# Lattice parameter a and density of states near the Fermi level for crystals of the Cu3Au type

VASP was used with revTPSS to calculate the lattice parameter a and density of states near the Fermi level of the 20 crystals of the Cu3Au type tabulated below.

```
crystal   a (Å)  DOS within 0.2 eV of the Fermi level (states/eV per atom)
ZrAl3    4.0771                                                      0.439
ScAl3    4.0759                                                      0.315
GaPt3    3.8885                                                      0.628
GaRu3    3.7955                                                      1.464
Zr3Ga    4.3103                                                      0.700
Ti3In    4.1106                                                      1.015
Ti3Al    4.0065                                                      0.967
Fe3As    3.6488                                                      0.715
Fe3Ge    3.5858                                                      0.636
InAg3    4.1375                                                      0.286
TiAl3    3.9501                                                      0.580
Cu3Pt    3.6681                                                      0.456
Ni3Pt    3.5995                                                      1.434
LiAl3    3.9980                                                      0.323
Fe3Si    3.5336                                                      0.635
Al3Rh    3.8468                                                      0.308
MnNi3    3.5114                                                      0.828
MnPt3    3.8769                                                      0.747
FeNi3    3.4882                                                      0.694
Ti3Ga    3.9670                                                      0.925
```

- Zr3Ga has the largest lattice parameter a of all entries, at 4.3103 Å. At the other end is FeNi3, with 3.4882 Å.
- Sorting by lattice parameter a does not bring the values of density of states near the Fermi level into any recognisable order.
- Of the crystals in the table, 3 contain nickel. Their mean lattice parameter a is 3.5330 Å, whereas the others average 3.9104 Å.
- LiAl3 (3.9980 Å) and Ti3Ga (3.9670 Å) are almost matched in lattice parameter a, yet their density of states near the Fermi level differs noticeably, at 0.323 states/eV per atom and 0.925 states/eV per atom respectively.